## The Fermi velocities of crystals that contain hafnium

The following table holds results for 11 crystals that contain hafnium, namely their Fermi velocities. These were computed with PBE in CP2K. Before these calculations, the structures had been relaxed with a different method, PBEsol. The mean atomic mass in the table is not a result of the calculations. It follows directly from the chemical formula.

| crystal | mean Fermi velocity (×10⁵ m/s) | mean atomic mass (u) |
|---|---|---|
| HfCrN2 (P-6m2) | 1.6 | 64.6 |
| HfWC (P3m1) | 2.2 | 124.8 |
| HfWN2 (P-6m2) | 2.7 | 97.6 |
| HfCo2Si (P4/mmm) | 3.0 | 81.1 |
| HfTiC (R3m) | 3.3 | 79.5 |
| Hf3Nb (Pmm2) | 3.5 | 157.1 |
| HfGeSnC (P3m1) | 3.7 | 95.5 |
| ZrHfSiC (P4/mmm) | 4.3 | 77.5 |
| HfTaMo2 (P4/mmm) | 4.9 | 137.8 |
| HfNbCN (P-6m2) | 6.0 | 74.4 |
| HfNbCN (P4/mmm) | 7.9 | 74.4 |

In this table, the Fermi velocity and the mean atomic mass show no clear relation to each other. Among the crystals, 3 contain niobium. Their mean Fermi velocity is 5.8 ×10⁵ m/s, compared with 3.2 ×10⁵ m/s for the remaining ones. Of the crystals in the table, HfNbCN (P4/mmm) has the highest Fermi velocity, at 7.9 ×10⁵ m/s, and HfCrN2 has the lowest, at 1.6 ×10⁵ m/s.